**Crystals that contain caesium: minimum direct gap and effective electron mass**

This table holds calculated minimum direct gap and effective electron mass for 9 crystals that contain caesium. The calculations used LDA and were run in FLEUR. All structures had first been relaxed using PBEsol. Mean atomic masses are given from the formula and are not calculation results.

```
crystal	minimum direct gap (eV)	electron mass (mₑ)	mean atomic mass (u)
Cs2SnPbI6 (P4/mmm)	0.59	0.109	135.31
CsI (rock salt)	3.67	0.328	129.91
CsBr (rock salt)	4.06	0.356	106.41
Cs2Pb2BrCl5 (Cmmm)	1.83	0.271	93.74
CsCl (rock salt)	4.64	0.392	84.18
Cs3RbCl4 (Im-3m)	4.73	0.371	78.25
CsF (rock salt)	5.53	0.395	75.95
Cs2TaNbO6 (P4/mmm)	1.32	0.400	63.57
CsRbH2 (P4/mmm)	2.63	0.452	55.10
```

Of all crystals listed, CsRbH2 has the largest effective electron mass (0.452 mₑ) and Cs2SnPbI6 the smallest (0.109 mₑ). The effective electron mass and the mean atomic mass tend to move in opposite directions in this table. An exception: CsI has a larger effective electron mass than Cs2Pb2BrCl5 (0.328 mₑ against 0.271 mₑ), yet its mean atomic mass of 129.91 u is higher than the 93.74 u of Cs2Pb2BrCl5. The effective electron mass drops at each step down the group in the series CsF 0.395 mₑ, CsCl 0.392 mₑ, CsBr 0.356 mₑ, CsI 0.328 mₑ.